### Densities of states near the Fermi level of crystals of four elements

The table below lists the densities of states near the Fermi level of 13 crystals of four elements, calculated with LDA in GPAW. The crystal structures were relaxed beforehand with a different method, r2SCAN. The mean atomic mass is given by the formula alone, so it is not a calculated result.

```
crystal,mean atomic mass (u),DOS within 0.2 eV of the Fermi level (states/eV per atom)
In2CdSnO6 (P-6m2),55.68,0.09
Mg2Co3Ni3C2 (Pmmm),42.55,0.55
Ta2NbMoC2 (P3m1),95.80,0.35
TaCrWN3 (P3m1),76.47,0.61
TiNbMoSi6 (P2),45.03,0.34
Ti2VMoSi4 (Pmmm),44.37,0.61
SrNi2BiP (I4mm),88.99,0.81
Al2Ni2Cu3Pt3 (Pm),94.72,0.79
Mg2GeSnSe6 (R3),71.38,0.13
In2NiCu4Ag (Pm),81.30,0.39
TaWSi2Ge2 (Amm2),94.37,0.25
InCu3PdBi (P-6m2),103.48,0.32
Li2MoGeS6 (R-3),37.48,0.25
```

Of all the crystals here, SrNi2BiP has the highest density of states near the Fermi level (0.81 states/eV per atom), while In2CdSnO6 has the lowest (0.09 states/eV per atom). In this table, the density of states near the Fermi level and the mean atomic mass are not related in any clear way. Taking the 4 crystals that contain nickel on their own, their density of states near the Fermi level averages 0.64 states/eV per atom, against 0.33 states/eV per atom for the rest.